# Computed electron affinity and mean nearest-neighbour distance, films that contain cadmium

We calculate the electron affinity and mean nearest-neighbour distance of 14 films that contain cadmium with LDA, using the unnamed plane-wave code, and collect the results in the table below.

```
crystal             crystal structure                     film  electron affinity (eV)  mean nearest-neighbour distance (Å)
Zn2CdHg2Te5(010)                   Cm                    4.4 Å                   3.607                                2.605
MgCdS2(11-20)                    P3m1                    4.0 Å                   3.782                                2.368
Mg2CdHg2Te3S2(010)                 Cm                    4.4 Å                   3.857                                2.529
ScInCdO4(11-20)                   R3m                    8.5 Å                   4.157                                2.056
Be2Cd2HgTe5(11-20)                R3m                    6.4 Å                   4.183                                2.555
ZnCdSe2(11-20)                   P3m1                    8.1 Å                   4.264                                2.421
Mg2ZnCdO4(11-20)                 P3m1                    8.2 Å                   4.293                                1.932
ZnCd2Te2Se(010)                  Imm2                   10.9 Å                   4.294                                2.591
CdSnTe2(11-20)                   R-3m                    4.3 Å                   4.329                                2.788
ZnCdTeSe(11-20)                   R3m                   12.7 Å                   4.337                                2.507
Cd2HgSeS2(010)                     Cm                    6.2 Å                   4.548                                2.469
CdPbTe2(11-20)                   R-3m                    6.5 Å                   4.749                                2.891
MgCd3O4(10-10)                      –  12 Å, Mg at the surface                   4.919                                2.040
CdO(10-10)                   wurtzite                   15.5 Å                   5.778                                2.120
```

The electron affinity does not follow the mean nearest-neighbour distance in any clear way here. Averaging the electron affinity gives 4.787 eV over the 4 crystals that contain oxygen and 4.195 eV over the others.